**Crystals of space group I4/mmm: density, shear modulus and elastic constant C33**

Here we look at 9 crystals of space group I4/mmm. For each one, the density, shear modulus and elastic constant C33 were calculated with r2SCAN+rVV10, using the unnamed plane-wave code.

| crystal | density (g/cm³) | shear modulus (GPa) | C33 (GPa) |
|---|---|---|---|
| CsAgO | 5.42 | 9.8 | 55.2 |
| Ca4Bi2O | 5.40 | 34.8 | 91.3 |
| Ca4Sb2O | 3.95 | 38.0 | 99.1 |
| Ca4As2O | 3.46 | 47.0 | 123.2 |
| Ca4P2O | 2.64 | 49.6 | 134.9 |
| SrO2 | 4.83 | 51.8 | 152.7 |
| Si | 2.20 | 49.8 | 201.8 |
| Ba4TaNbAl2O12 | 6.96 | 118.2 | 251.7 |
| Sr4TaNbAl2O12 | 6.05 | 124.2 | 305.4 |

As a rule, crystals with a higher shear modulus also have a higher elastic constant C33, though there are exceptions. Compared with Si, SrO2 has the higher shear modulus (51.8 GPa against 49.8 GPa), yet its elastic constant C33 of 152.7 GPa is lower than the 201.8 GPa of Si. The highest shear modulus in this table is that of Sr4TaNbAl2O12, 124.2 GPa, while the lowest is that of CsAgO, 9.8 GPa. For Ca4P2O 49.6 GPa, Ca4As2O 47.0 GPa, Ca4Sb2O 38.0 GPa, Ca4Bi2O 34.8 GPa, where a single element moves down its group, the shear modulus falls steadily from one crystal to the next.